In CP2K 2026.2, we ran revPBE+D3(BJ) calculations on 10 films that contain indium. The table holds the resulting ionisation energy, minimum direct gap and electron affinity. The structures used here come from an earlier relaxation with PBE, not with the method of the present calculations.

```
crystal             crystal structure    film  ionisation energy (eV)  minimum direct gap (eV)  electron affinity (eV)
GaIn4Sb3As2(11-20)                R3m   9.0 Å                    4.65                    0.718                    3.93
InAs(110)                 zinc blende   8.7 Å                    4.86                    0.855                    4.00
InBP2(11-20)                      R3m   3.7 Å                    5.32                    1.226                    4.12
InAlN2(11-20)                    P3m1  10.0 Å                    5.21                    1.059                    4.15
In5AsP4(100)                    I-4m2   6.4 Å                    5.04                    1.113                    4.36
GaInAsN(11-20)                   P3m1   5.6 Å                    4.69                    0.726                    4.42
InN(11-20)                   wurtzite   5.3 Å                    5.07                    0.416                    4.66
AlGaInP3(010)                      Cm   6.0 Å                    5.50                    0.939                    4.77
GaInO3(100)                      C2/m   6.5 Å                    6.70                    1.899                    4.84
Al2GaIn2P5(11-20)                 R3m   6.0 Å                    5.56                    0.723                    4.84
```

- The ionisation energy ranges from 4.65 eV for GaIn4Sb3As2(11-20) to 6.70 eV for GaInO3(100).
- As a tendency, a crystal with a larger electron affinity also has a higher ionisation energy.
- Not every pair fits. Take GaInAsN(11-20) (electron affinity 4.42 eV, ionisation energy 4.69 eV) and InBP2(11-20) (electron affinity 4.12 eV, ionisation energy 5.32 eV): GaInAsN(11-20) has the larger electron affinity, yet its ionisation energy is lower.